In the table I have put together the bulk modulus and mean nearest-neighbour distance of 8 crystals that contain indium. I calculated every value myself in VASP at the optB86b-vdW level.

| crystal | structure | bulk modulus (GPa) | mean nearest-neighbour distance (Å) |
|---|---|---|---|
| InSb | zinc blende | 40 | 2.848 |
| GaInSb2 | P-4m2 | 43 | 2.730 |
| InAs | zinc blende | 51 | 2.660 |
| ScIn3 | Cu3Au type | 61 | 3.176 |
| In4PN3 | P-43m | 104 | 2.248 |
| InN | zinc blende | 128 | 2.174 |
| InN | rock salt | 169 | 2.340 |
| Sc2InN3 | P-3m1 | 196 | 2.260 |

As far as I can see, the bulk modulus tends to be lower where the mean nearest-neighbour distance is larger, with some exceptions. For ScIn3 and GaInSb2, the relation is reversed. The mean nearest-neighbour distance of ScIn3 is larger (3.176 Å against 2.730 Å), but its bulk modulus is higher (61 GPa against 43 GPa).